## The formation energy and net spin moment per atom outside the frozen 4f shells of crystals that contain aluminium

Below you will find 7 crystals that contain aluminium, each with its formation energy and net spin moment per atom outside the frozen 4f shells. These numbers were calculated, not measured: the method is PBE+U, and the program is VASP 6.6.1. A word of caution: whether all of these crystals can be made is not something these calculations can show. Some of them are only on paper.

```
crystal       structure  formation energy (eV/atom)  net moment per atom, without frozen 4f (μB)
NdGd2Al12          Immm                       −0.26                                        0.969
TmAl4Ni3O12        Im-3                       −2.56                                        0.050
GdEr2Y3Al18         R3m                       −0.43                                        0.294
Eu4ErAl18Rh6      F-43m                       −0.39                                        1.012
SmEuAl2            Pbcm                       −0.29                                        1.837
GdEr4Al15          R-3m                       −0.42                                        0.354
Gd2ErAl9Ni6      P6/mmm                       −0.65                                        0.000
```

As a general tendency, the net spin moment per atom outside the frozen 4f shells is larger where the formation energy is higher. NdGd2Al12 and Eu4ErAl18Rh6 go against this. With −0.26 eV/atom, NdGd2Al12 has the higher formation energy (for Eu4ErAl18Rh6 it is −0.39 eV/atom), but the net spin moment per atom outside the frozen 4f shells of NdGd2Al12, 0.969 μB, is smaller than that of Eu4ErAl18Rh6, 1.012 μB. The 4 crystals that contain gadolinium have a mean net spin moment per atom outside the frozen 4f shells of 0.404 μB. For the others, the mean is 0.966 μB. The largest net spin moment per atom outside the frozen 4f shells belongs to SmEuAl2 (1.837 μB), and the smallest to Gd2ErAl9Ni6 (0.000 μB).